We computed the band gap and refractive index of 12 crystals of space group F-43m with r2SCAN in the unnamed code. The values are listed below.

```
crystal     band gap (eV)  long-wavelength refractive index
CaSO4                5.72                               1.3
Na4WMoO8             4.96                               1.7
Mg4SiSnO8            3.96                               1.8
TiSiO4               4.58                               1.6
BaSrZrTiO6           2.86                               2.2
BaSrZrPdO6           1.59                               2.5
TiGeO4               4.87                               1.6
CsRbSnCl6            3.12                               1.7
Zn4SiSnO8            2.05                               2.0
BaCaScTaO6           3.68                               2.1
HfSiO4               5.35                               1.5
CsKAgSbCl6           1.61                               2.0
```

In most cases, a higher refractive index goes together with a smaller band gap. A comparison of Na4WMoO8 with TiSiO4 runs against this tendency: Na4WMoO8 has a higher refractive index (1.7 against 1.6), and yet its band gap, 4.96 eV, is larger than the 4.58 eV of TiSiO4. For the 3 crystals that contain barium, the mean refractive index comes to 2.3. The other crystals give a mean of 1.7.